Results for crystals that contain copper: maximum zone-centre phonon frequency without LO shift, electronic permittivity and static permittivity

The maximum zone-centre phonon frequency without LO shift, electronic permittivity and static permittivity of 15 crystals that contain copper were computed with the unnamed plane-wave code, using r2SCAN+D3(BJ)-ATM, and are shown in the following table.

```
crystal             max. phonon at Γ, no LO shift (cm⁻¹)  electronic relative permittivity  static relative permittivity
AlCuO2 (P6_3/mmc)                                  868.6                              5.27                           9.0
AlGaCu2O4 (R-3m)                                   800.2                              5.37                           9.4
CuScO2 (P6_3/mmc)                                  752.2                              5.52                          12.3
YCuO2 (P6_3/mmc)                                   739.1                              4.65                          10.2
GaCuO2 (R-3m)                                      732.4                              5.49                           9.8
LaCuO2 (P6_3/mmc)                                  715.0                              4.58                          12.0
YCuO2 (R-3m)                                       684.8                              4.65                          10.2
Ba2CuO2F (R-3m)                                    644.4                              3.52                          11.0
AlCuS2 (P6_3/mmc)                                  509.8                              6.32                           9.2
AlGaCu2S4 (I-42m)                                  453.5                              6.58                           8.8
VCu3S4 (P-43m)                                     452.5                              6.98                           7.3
TaCu3S4 (P-43m)                                    419.5                              5.95                           6.2
AlCuSe2 (P6_3/mmc)                                 398.4                              6.91                           9.8
K5CuSb2 (R-3m)                                     248.3                              5.73                          12.0
TaCuAg2Te4 (P-42m)                                 209.8                              7.30                           7.8
```

The maximum zone-centre phonon frequency without LO shift ranges from 209.8 cm⁻¹ for TaCuAg2Te4 to 868.6 cm⁻¹ for AlCuO2. On the whole, a higher electronic permittivity goes together with a lower maximum zone-centre phonon frequency without LO shift in this table. Compare AlGaCu2O4 with Ba2CuO2F. The electronic permittivity of AlGaCu2O4 is higher (5.37 against 3.52), while its maximum zone-centre phonon frequency without LO shift is higher (800.2 cm⁻¹ against 644.4 cm⁻¹), contrary to the tendency. The 8 crystals that contain oxygen have a mean maximum zone-centre phonon frequency without LO shift of 742.1 cm⁻¹. For the others, the mean is 384.5 cm⁻¹.